### Calculated Poisson's ratio, shear modulus, elastic constant C44 and elastic constant C12 for crystals of three elements

Here we look at 15 crystals of three elements. For each one the table gives Poisson's ratio, shear modulus, elastic constant C44 and elastic constant C12, calculated with PET-MAD-S 1.6 using UPET 0.3.1.

| crystal | Poisson's ratio | shear modulus (GPa) | C44 (GPa) | C12 (GPa) |
|---|---|---|---|---|
| ScAlN2 (R-3m) | 0.1890 | 172.13 | 159.4 | 110.9 |
| La3ScN (Pm-3m) | 0.2955 | 22.65 | 22.6 | 32.7 |
| Mg2AuN (R3m) | 0.2805 | 45.68 | 34.7 | 54.9 |
| VAlGe2 (R3m) | 0.4235 | 10.54 | 13.0 | 82.5 |
| Sc3BN4 (I4/mmm) | 0.2315 | 124.82 | 134.7 | 80.2 |
| Mg2TeS (P3m1) | 0.3330 | 16.51 | 14.2 | 34.0 |
| KSn2As2 (R-3m) | 0.2870 | 18.14 | 16.2 | 32.4 |
| Hf2GaC (R-3m) | 0.2176 | 95.16 | 73.2 | 65.5 |
| MgAgF3 (cubic perovskite) | 0.2913 | 43.53 | 36.2 | 51.6 |
| TiRuGe (P4/nmm) | 0.2851 | 75.55 | 68.1 | 98.5 |
| In2SbAs (R3m) | 0.3070 | 21.45 | 19.3 | 33.1 |
| BaCd2As2 (P-3m1) | 0.2599 | 27.51 | 24.3 | 26.4 |
| NaAlGa3 (P6/mmm) | 0.3851 | 11.39 | 7.6 | 27.2 |
| ReMoO6 (P4mm) | 0.2784 | 85.96 | 60.4 | 207.0 |
| Y4GaN5 (R-3m) | 0.2740 | 84.00 | 91.8 | 114.8 |

Of all the crystals here, VAlGe2 has the highest Poisson's ratio, with 0.4235. The lowest Poisson's ratio is found for ScAlN2, with 0.1890. Sorting the rows by Poisson's ratio reveals a pattern. Crystals whose Poisson's ratio is higher tend to have a shear modulus that is lower, though not in every case. The tendency does not hold everywhere. Take TiRuGe and BaCd2As2. The Poisson's ratio of TiRuGe is 0.2851 and that of BaCd2As2 is 0.2599, so TiRuGe has the higher Poisson's ratio. Even so, the shear modulus of TiRuGe is higher than that of BaCd2As2, 75.55 GPa compared with 27.51 GPa. Averaged over the 3 crystals that contain scandium, the Poisson's ratio is 0.2387. Averaged over all other crystals, it is 0.3019.